## Computed elastic constant C44, elastic constant C33, density and longitudinal speed of sound in crystals that contain nitrogen

For 8 crystals that contain nitrogen I calculated the elastic constant C44, elastic constant C33, density and longitudinal speed of sound with PET-OMAD-S, using UPET. The results are in the table.

```
crystal            C44 (GPa)  C33 (GPa)  density (g/cm³)  longitudinal speed of sound (km/s)
Hf3WCN3 (P4mm)            94     586.95             14.3                                 5.6
Ta2V2CN (P3m1)            65     389.28             11.3                                 5.6
ZrTa3Nb4N8 (P3m1)        179     512.98             11.0                                 6.8
ZrMoN2 (P3m1)            180     601.05              8.2                                 7.7
YGa5N6 (P-3m1)            95     433.09              7.1                                 7.0
YScIn2N4 (R-3m)           71     310.05              6.9                                 6.5
Al2InAsN2 (I-4m2)         70     162.72              4.8                                 6.1
Al5GaN6 (P4/mmm)         271     413.81              4.7                                10.5
```

There was a general tendency for a higher elastic constant C44 to go with a higher longitudinal speed of sound. Hf3WCN3 and Al2InAsN2 did not fit this. The elastic constant C44 of Hf3WCN3 was higher (94 GPa against 70 GPa), but its longitudinal speed of sound was lower, 5.6 km/s against 6.1 km/s.